The table lists 7 films with (100) faces that contain germanium. For each one it gives the electron affinity, surface energy relative to the bulk and H2, band gap and ionisation energy. All values were calculated with PBE in Quantum ESPRESSO 7.5.

```
crystal        crystal structure              film  electron affinity (eV)  surface energy against bulk and H2 (J/m²)  band gap (eV)  ionisation energy (eV)
Si4Ge(100)                  C2/m  11.3 Å, H-capped                    3.66                                       0.27            1.1                    4.79
Si2Ge(100)                  C2/m  11.8 Å, H-capped                    3.58                                       0.20            1.0                    4.59
Si2Ge3Sn(100)             Pmn2_1   8.2 Å, H-capped                    3.44                                       0.25            1.2                    4.63
SiGe(100)                   Pmna   6.0 Å, H-capped                    3.33                                       0.18            1.4                    4.76
SiGe2(100)                 I-4m2   6.0 Å, H-capped                    3.23                                       0.22            1.5                    4.71
SiGe5(100)                 I-4m2   4.0 Å, H-capped                    3.16                                       0.25            1.8                    4.97
Si5Ge(100)                  Imm2   3.9 Å, H-capped                    3.01                                       0.13            2.1                    5.10
```

Si4Ge(100) has the largest electron affinity in the table, at 3.66 eV. Si5Ge(100) has the smallest, at 3.01 eV. Sort the crystals by band gap, and the electron affinity mostly falls as you go. Si4Ge(100) and Si2Ge(100) go against the trend. The band gap is 1.1 eV for Si4Ge(100) and 1.0 eV for Si2Ge(100). But the electron affinity is 3.66 eV for Si4Ge(100) and 3.58 eV for Si2Ge(100), so it is larger for Si4Ge(100).